**Ionisation energy, band gap, electron affinity and surface energy of films with (100) faces**

Calculations with PBEsol in GPAW give the ionisation energy, band gap, electron affinity and surface energy for the 16 films with (100) faces in the table below.

```json
[
  {"crystal": "In2O3(100)", "crystal structure": "C2/m", "film": "5.8 Å", "ionisation energy (eV)": 6.4, "band gap (eV)": 0.80, "electron affinity (eV)": 5.587, "surface energy (J/m²)": 0.856},
  {"crystal": "GeO2(100)", "crystal structure": "P4_12_12", "film": "10.0 Å", "ionisation energy (eV)": 8.3, "band gap (eV)": 3.23, "electron affinity (eV)": 5.051, "surface energy (J/m²)": 0.461},
  {"crystal": "ZnO(100)", "crystal structure": "P4_2/mnm", "film": "8.3 Å", "ionisation energy (eV)": 5.7, "band gap (eV)": 1.10, "electron affinity (eV)": 4.571, "surface energy (J/m²)": 0.676},
  {"crystal": "AlInP2(100)", "crystal structure": "P-4m2", "film": "18.0 Å", "ionisation energy (eV)": 5.3, "band gap (eV)": 0.96, "electron affinity (eV)": 4.371, "surface energy (J/m²)": 0.823},
  {"crystal": "YAgTe2(100)", "crystal structure": "P-42_1m", "film": "3.5 Å", "ionisation energy (eV)": 5.0, "band gap (eV)": 0.85, "electron affinity (eV)": 4.170, "surface energy (J/m²)": 0.637},
  {"crystal": "Pb5TeSe4(100)", "crystal structure": "C2/m", "film": "6.3 Å", "ionisation energy (eV)": 4.6, "band gap (eV)": 0.48, "electron affinity (eV)": 4.139, "surface energy (J/m²)": 0.510},
  {"crystal": "NbBiTe4(100)", "crystal structure": "Pmn2_1", "film": "3.8 Å", "ionisation energy (eV)": 5.5, "band gap (eV)": 1.48, "electron affinity (eV)": 4.033, "surface energy (J/m²)": 0.235},
  {"crystal": "YTaO4(100)", "crystal structure": "P2_1", "film": "15.3 Å", "ionisation energy (eV)": 6.8, "band gap (eV)": 2.88, "electron affinity (eV)": 3.946, "surface energy (J/m²)": 1.241},
  {"crystal": "ZrO2(100)", "crystal structure": "P2_1/c", "film": "10.1 Å", "ionisation energy (eV)": 7.3, "band gap (eV)": 3.47, "electron affinity (eV)": 3.832, "surface energy (J/m²)": 1.603},
  {"crystal": "Zn6Te5Se(100)", "crystal structure": "C2", "film": "6.4 Å", "ionisation energy (eV)": 5.3, "band gap (eV)": 1.54, "electron affinity (eV)": 3.797, "surface energy (J/m²)": 0.362},
  {"crystal": "SrTiO3(100)", "crystal structure": "I4/mcm", "film": "8.2 Å", "ionisation energy (eV)": 6.2, "band gap (eV)": 2.45, "electron affinity (eV)": 3.764, "surface energy (J/m²)": 1.145},
  {"crystal": "ScTaO4(100)", "crystal structure": "I-4m2", "film": "3.9 Å", "ionisation energy (eV)": 7.4, "band gap (eV)": 4.13, "electron affinity (eV)": 3.227, "surface energy (J/m²)": 0.736},
  {"crystal": "BaSrHfTiO6(100)", "crystal structure": "I-4", "film": "8.5 Å", "ionisation energy (eV)": 6.0, "band gap (eV)": 2.85, "electron affinity (eV)": 3.175, "surface energy (J/m²)": 1.234},
  {"crystal": "ZrS2(100)", "crystal structure": "Pca2_1", "film": "12.8 Å", "ionisation energy (eV)": 4.2, "band gap (eV)": 1.09, "electron affinity (eV)": 3.066, "surface energy (J/m²)": 1.070},
  {"crystal": "ZrHfO4(100)", "crystal structure": "Pmmn", "film": "3.6 Å", "ionisation energy (eV)": 6.1, "band gap (eV)": 3.61, "electron affinity (eV)": 2.521, "surface energy (J/m²)": 0.996},
  {"crystal": "CsLaCdN2(100)", "crystal structure": "Cmc2_1", "film": "3.7 Å", "ionisation energy (eV)": 2.0, "band gap (eV)": 0.66, "electron affinity (eV)": 1.381, "surface energy (J/m²)": 0.448}
]
```

The ionisation energy is highest for GeO2(100), at 8.3 eV, and lowest for CsLaCdN2(100), at 2.0 eV. There is a tendency for the ionisation energy and the band gap to rise together: crystals with a higher ionisation energy usually have a larger band gap. In2O3(100) and Zn6Te5Se(100) go against this. Although In2O3(100) has the higher ionisation energy of the two (6.4 eV and 5.3 eV), its band gap of 0.80 eV is smaller than the 1.54 eV of Zn6Te5Se(100).